The following data cover 13 point defects in crystals that contain aluminium. For each, the table gives the maximum gap near the Fermi level and change in volume per atom, calculated with PBE in VASP 6.6.1.

| crystal | crystal structure | defect | max. gap near the Fermi level (eV) | change in volume (%) |
|---|---|---|---|---|
| InAlSb2 | R3m | Mg-doped, cell of 28 atoms | 0.322 | -0.56 |
| AlGa4InN6 | P3m1 | O-doped, cell of 48 atoms | 0.411 | 0.82 |
| YSc2AlN4 | C2/m | 12.5% Zr, +1% biaxial strain in the (100) plane | 0.430 | 0.12 |
| AlGa3As2P2 | Pmm2 | 8.33% Cd | 0.816 | 1.29 |
| AlGa2AsP2 | P3m1 | Si-doped, cell of 24 atoms | 0.865 | 0.97 |
| Al2B3PN4 | Imm2 | 6.67% Si | 0.889 | 1.52 |
| Al2InAsP2 | Cm | 12.5% Se | 0.923 | 1.63 |
| Al2O3 | Pnnm | 8.33% P | 0.942 | 2.62 |
| AlP | zinc blende | S-doped, cell of 32 atoms | 1.485 | -0.55 |
| Sc3Al2InN6 | P3m1 | Hg-doped, cell of 36 atoms | 1.615 | 1.43 |
| Mg2NbAlO6 | R3 | Cu-doped, cell of 40 atoms | 2.445 | 0.06 |
| GaAl3N4 | P3m1 | 16.7% Si | 2.686 | 0.06 |
| GaAlN2 | P3m1 | B-doped, cell of 36 atoms | 2.764 | -3.31 |

Knowing the maximum gap near the Fermi level of a crystal here tells one little about its change in volume per atom. The largest maximum gap near the Fermi level in the table belongs to B-doped GaAlN2 (2.764 eV). The smallest maximum gap near the Fermi level belongs to Mg-doped InAlSb2 (0.322 eV).